Calculated band gap on the k-point mesh and net spin moment per atom of crystals of space group R-3 that contain oxygen

This page collects calculated band gap on the k-point mesh and net spin moment per atom for 9 crystals of space group R-3 that contain oxygen. The calculations were carried out in VASP at the r2SCAN level. All structures had been relaxed beforehand, with PBE+U. Zero stands for any gap under 0.1 eV. Mean atomic masses are taken from the formulas and are not results of the calculations.

```
crystal      gap on the k-point mesh (eV)  mean atomic mass (u)  net moment per atom (μB)
KYNi6O8                               0.0                 38.01                       0.0
MnCo3B4O12                            0.0                 23.35                       0.5
V7MnO12                               0.0                 30.18                       0.9
Cr7PtO12                              0.0                 37.55                       1.0
LuV4Ni3O12                            0.0                 37.34                       0.1
LiTi2Mn6O13                           0.0                 29.10                       1.1
NaVAsO4                               0.7                 30.41                       0.0
CoSiO3                                1.3                 27.00                       0.0
V2Ni2PbO8                             2.3                 42.65                       0.0
```

Crystals with a larger band gap on the k-point mesh tend to have a smaller net spin moment per atom. Averaged over the 3 crystals that contain manganese, the net spin moment per atom is 0.8 μB. For the remaining crystals, the average is 0.2 μB. Calculations like these leave open whether all listed crystals can be made, since some of them exist only on paper.